The table lists the formation energy, minimum direct gap and effective hole mass of 14 crystals of space group I-42m, calculated with PBEsol in VASP.

```
crystal     formation energy (eV/atom)  minimum direct gap (eV)  hole mass (mₑ)
SrCaZr2O6                      -3.3806                      3.8            0.95
Zr2HfTiO8                      -3.4690                      3.5            1.57
NaScZr2O6                      -3.1262                      3.3            1.26
KScZr2O6                       -3.1453                      3.2            1.24
LaAl2BiO6                      -2.8222                      2.6            1.20
Y2ZrPbO6                       -2.7968                      2.3            1.56
Na2CdSnS4                      -0.7629                      2.1            0.81
SrSn2PbO6                      -1.9185                      2.0            1.35
MgZn3O4                        -1.7892                      1.3            0.61
Zn2InAgS4                      -0.6086                      1.0            0.31
BaNa2SiTe4                     -0.8230                      1.0            0.68
KTl2AsO4                       -1.2402                      0.9            0.41
BeCd3O4                        -1.4141                      0.4            1.51
GaInTl2Se4                     -0.5107                      0.4            0.45
```

At the top of the range in effective hole mass stood Zr2HfTiO8 with 1.57 mₑ, and at the bottom Zn2InAgS4 with 0.31 mₑ. As a tendency, crystals with a higher formation energy showed a smaller effective hole mass. A counterexample was BeCd3O4 compared with SrCaZr2O6. Its formation energy of -1.4141 eV/atom exceeded the -3.3806 eV/atom of SrCaZr2O6, but its effective hole mass of 1.51 mₑ was larger than the 0.95 mₑ of SrCaZr2O6. Averaged over the 10 crystals that contain oxygen, the effective hole mass was 1.17 mₑ, compared with 0.56 mₑ for the others.